## Comparison of crystals that contain chromium by band gap on the k-point mesh and net spin moment per atom

Listed are 8 crystals that contain chromium together with their band gap on the k-point mesh and net spin moment per atom. The numbers come from calculations with r2SCAN, run in VASP. Structures were relaxed with PBE+U first, and the properties were then calculated on those fixed structures with a different method. A gap below 0.1 eV counts as zero.

| crystal | structure | gap on the k-point mesh (eV) | net moment per atom (μB) |
|---|---|---|---|
| CrCuAg6F12 | R-3 | 0.26 | 0.05 |
| Zn3Cr8FeO16 | Pmm2 | 0.57 | 0.14 |
| LaCr3B4O12 | R32 | 2.48 | 0.45 |
| Li2La2Cr3O10 | Immm | 0.00 | 0.35 |
| Cr3SbF12 | Im-3m | 1.17 | 0.19 |
| CsRb3Cr2F12 | P-4m2 | 0.67 | 0.22 |
| BaSr3Cr4O12 | P1 | 0.00 | 0.40 |
| Mn2CrCu6F18 | P-3m1 | 0.00 | 0.30 |

Knowing the net spin moment per atom of a crystal here tells you little about its band gap on the k-point mesh, because the two do not track each other in any clear way.